# Table of formation energy, lattice parameter a and density for crystals of space group P-4m2 that contain nickel

I ran PET-OMat-S calculations in UPET for 9 crystals of space group P-4m2 that contain nickel, and the table gives their formation energy, lattice parameter a and density. Mean atomic masses are taken from the formulas and are not calculated results.

<table>
<tr><th>crystal</th><th>formation energy (eV/atom)</th><th>a (Å)</th><th>mean atomic mass (u)</th><th>density (g/cm³)</th></tr>
<tr><td>Ni2PBr</td><td>-0.11</td><td>3.24</td><td>57.1</td><td>5.41</td></tr>
<tr><td>Ni2AsBr</td><td>0.00</td><td>3.32</td><td>68.1</td><td>6.03</td></tr>
<tr><td>Ni2SbBr</td><td>0.07</td><td>3.43</td><td>79.8</td><td>6.38</td></tr>
<tr><td>Fe3Co2Ni3</td><td>-0.03</td><td>3.50</td><td>57.7</td><td>8.57</td></tr>
<tr><td>Ni2BiBr</td><td>0.21</td><td>3.51</td><td>101.6</td><td>7.67</td></tr>
<tr><td>Fe3Ni3Pt2</td><td>-0.15</td><td>3.69</td><td>91.7</td><td>12.12</td></tr>
<tr><td>Fe2Ni3Pt3</td><td>-0.19</td><td>3.72</td><td>109.1</td><td>13.94</td></tr>
<tr><td>Ni3Pt3Sb2</td><td>-0.15</td><td>3.90</td><td>125.6</td><td>13.78</td></tr>
<tr><td>La2CdNiSb4</td><td>-0.67</td><td>4.39</td><td>117.0</td><td>7.42</td></tr>
</table>

The largest lattice parameter a in the table belongs to La2CdNiSb4 (4.39 Å), the smallest to Ni2PBr (3.24 Å). Where the lattice parameter a is larger, the mean atomic mass is mostly higher too.

An exception to this is Fe3Co2Ni3. Its lattice parameter a (3.50 Å) is larger than that of Ni2AsBr (3.32 Å), yet its mean atomic mass (57.7 u) is lower than the 68.1 u of Ni2AsBr. Averaged over the 4 crystals that contain bromine, the lattice parameter a is 3.38 Å. For the rest it is 3.84 Å. The lattice parameter a hardly differs between Fe3Co2Ni3 (3.50 Å) and Ni2BiBr (3.51 Å), while the mean atomic mass does: 57.7 u against 101.6 u.